### Table of Debye temperature and elastic constant C12: crystals of two elements

The table below lists the Debye temperature and elastic constant C12 of 12 crystals of two elements, which I calculated with AM05 in Quantum ESPRESSO.

| crystal | structure | elastic Debye temperature (K) | C12 (GPa) |
|---|---|---|---|
| SnTe | rock salt | 225.27 | 2 |
| SnSe | rock salt | 252.44 | 10 |
| InAs | zinc blende | 240.78 | 42 |
| GaAs | zinc blende | 334.68 | 48 |
| InP | zinc blende | 296.14 | 50 |
| GaP | zinc blende | 433.42 | 57 |
| AlP | zinc blende | 536.54 | 64 |
| BP | zinc blende | 1065.12 | 79 |
| InN | rock salt | 492.89 | 122 |
| TaN | rock salt | 447.10 | 144 |
| AlRu | CsCl type | 538.28 | 163 |
| WO3 | P4/nmm | 512.48 | 200 |

On the whole, the Debye temperature is higher where the elastic constant C12 is higher. TaN and AlP go against this. TaN has the higher elastic constant C12 of the two, 144 GPa compared with 64 GPa, but its Debye temperature, 447.10 K, is lower than the 536.54 K of AlP. WO3 and BP also go against the trend: WO3 has the higher elastic constant C12 (200 GPa against 79 GPa), yet its Debye temperature is lower, 512.48 K against 1065.12 K for BP.